This section reports calculated values of the Debye temperature and elastic constant C33 for 13 crystals of three elements. All calculations were carried out in VASP at the PBEsol level.

| crystal | structure | elastic Debye temperature (K) | C33 (GPa) |
|---|---|---|---|
| PbHCl | P4/nmm | 219 | 52 |
| Ca2AsI | R-3m | 247 | 52 |
| CdSnAs2 | I-42d | 225 | 74 |
| Ca2MgS3 | P-3m1 | 478 | 119 |
| Ga2SbAs | R3m | 283 | 121 |
| AgAuSn | I4/mmm | 180 | 132 |
| Co2IN | P-4m2 | 181 | 136 |
| Zn2CdO3 | I-4m2 | 308 | 156 |
| Sn2SeO3 | R-3m | 347 | 159 |
| CuSbN2 | I-42d | 353 | 205 |
| Ce2SnO6 | P-3m1 | 445 | 247 |
| MgZnO2 | I4_1/amd | 659 | 262 |
| ZnGeN2 | R3m | 537 | 318 |

- In general, the Debye temperature is higher where the elastic constant C33 is higher.
- A counterexample is provided by AgAuSn and Ca2AsI. The former has the higher elastic constant C33, 132 GPa as opposed to 52 GPa, but the lower Debye temperature, 180 K as opposed to 247 K.
- The crystals MgZnO2 and AgAuSn mark the two ends of the range in Debye temperature, with 659 K and 180 K, respectively.